With PET-OMat-S in UPET, the minimum optical phonon frequency and elastic constant C13 were calculated for 8 crystals of space group P4/mmm, and the table collects the results. The mean atomic mass comes from the formula, not from the calculations.

```json
[
  {"crystal": "Ba2VBiO6", "min. optical phonon at Γ (cm⁻¹)": -280.01, "mean atomic mass (u)": 63.1, "C13 (GPa)": 52},
  {"crystal": "MgPbBi2", "min. optical phonon at Γ (cm⁻¹)": 20.58, "mean atomic mass (u)": 162.4, "C13 (GPa)": 34},
  {"crystal": "ReWO6", "min. optical phonon at Γ (cm⁻¹)": 56.50, "mean atomic mass (u)": 58.3, "C13 (GPa)": 38},
  {"crystal": "Zr2ZnPd", "min. optical phonon at Γ (cm⁻¹)": 80.04, "mean atomic mass (u)": 88.6, "C13 (GPa)": 109},
  {"crystal": "GaCo2NiN", "min. optical phonon at Γ (cm⁻¹)": 84.72, "mean atomic mass (u)": 52.1, "C13 (GPa)": 128},
  {"crystal": "Al4CoNiIr2", "min. optical phonon at Γ (cm⁻¹)": 105.98, "mean atomic mass (u)": 76.2, "C13 (GPa)": 156},
  {"crystal": "CoNi6Pt", "min. optical phonon at Γ (cm⁻¹)": 114.93, "mean atomic mass (u)": 75.8, "C13 (GPa)": 166},
  {"crystal": "Al2CoRu", "min. optical phonon at Γ (cm⁻¹)": 174.75, "mean atomic mass (u)": 53.5, "C13 (GPa)": 134}
]
```

At the extremes of elastic constant C13 stand CoNi6Pt with 166 GPa and MgPbBi2 with 34 GPa. Crystals with a higher elastic constant C13 tend to have a higher minimum optical phonon frequency as well.

A counterexample is Ba2VBiO6, whose elastic constant C13 of 52 GPa is higher than the 34 GPa of MgPbBi2, while its minimum optical phonon frequency, -280.01 cm⁻¹, is lower than the 20.58 cm⁻¹ found for MgPbBi2. Among the crystals, 4 contain cobalt. Their mean elastic constant C13 is 146 GPa, that of the others 58 GPa. A negative entry in the table of phonon frequencies stands for an imaginary frequency and indicates that the structure is unstable in this form. Some of these crystals exist only on paper, and calculations of this kind cannot show whether all of them can be made.